The following values of change in volume per atom and distance to the site's neighbours for 13 point defects in crystals that contain sulfur are calculated, not measured. The calculations used Stillinger-Weber as implemented in LAMMPS 22 Jul 2025.

```
crystal     crystal structure                      defect  change in volume (%)  mean distance to neighbours (Å)
Cd3Hg2SeS4              I-4m2  Zn-doped, cell of 30 atoms                −1.391                           2.3992
Zn3CdTeS3                P3m1  Se-doped, cell of 32 atoms                −1.632                           2.4558
CdZnS2                   P3m1  Se-doped, cell of 36 atoms                 0.730                           2.5045
Zn2CdHgS4                 R3m  Se-doped, cell of 32 atoms                 0.817                           2.5212
CdS                  wurtzite  Hg-doped, cell of 36 atoms                 0.067                           2.5333
ZnCd3S4                 P-43m  Se-doped, cell of 32 atoms                 0.706                           2.5508
ZnS                  wurtzite                    5.56% Te                 2.842                           2.5699
Cd5Te4S                   R3m  Se-doped, cell of 30 atoms                −1.338                           2.6405
ZnCdSeS                  P3m1  Te-doped, cell of 36 atoms                 2.049                           2.6669
Zn2HgSeS2                P3m1  Te-doped, cell of 36 atoms                 1.232                           2.7066
Cd5Se2S3                  R3m  Te-doped, cell of 30 atoms                 1.445                           2.7219
Cd2SeS                   P3m1  Te-doped, cell of 36 atoms                 1.198                           2.7252
Cd3Hg3Se5S               P3m1  Te-doped, cell of 36 atoms                 1.181                           2.7465
```

Where the distance to the site's neighbours is larger, the change in volume per atom is usually larger too, although the relation is not strict. Te-doped Cd3Hg3Se5S does not follow this pattern: its distance to the site's neighbours is larger than that of ZnS with 5.56% Te (2.7465 Å against 2.5699 Å), yet its change in volume per atom is smaller (1.181 % against 2.842 %).